### Density and volume per atom computed for crystals that contain rubidium

VASP was used to calculate the density and volume per atom of 7 crystals that contain rubidium with PBE, and the results were entered in the table. Mean atomic masses were taken from the composition given by each formula and were not part of the calculated results.

```
crystal    structure  density (g/cm³)  mean atomic mass (u)  volume per atom (Å³)
RbPt3     Cu3Au type             14.5                167.68                  19.2
RbYSi2        P4/mmm              3.4                 57.64                  28.4
Rb3NaO2           Pm              3.2                 51.90                  26.8
Rb4S3          Pm-3m              2.4                 62.58                  42.9
Rb2H3           R-3m              1.9                 34.79                  30.4
Rb2Al         rutile              1.8                 65.97                  61.0
Rb2Na    cubic Laves              1.4                 64.64                  77.5
```

The volume per atom ranged from 19.2 Å³ for RbPt3 to 77.5 Å³ for Rb2Na. The crystals with the higher density generally had the smaller volume per atom. Compared with Rb3NaO2, RbYSi2 had a higher density, 3.4 g/cm³ against 3.2 g/cm³, but a larger volume per atom, 28.4 Å³ against 26.8 Å³, contrary to the tendency. RbYSi2 was the denser of the two even though its volume per atom was larger than that of Rb3NaO2. The reason was that its atoms were heavier on average, 57.64 u against 51.90 u.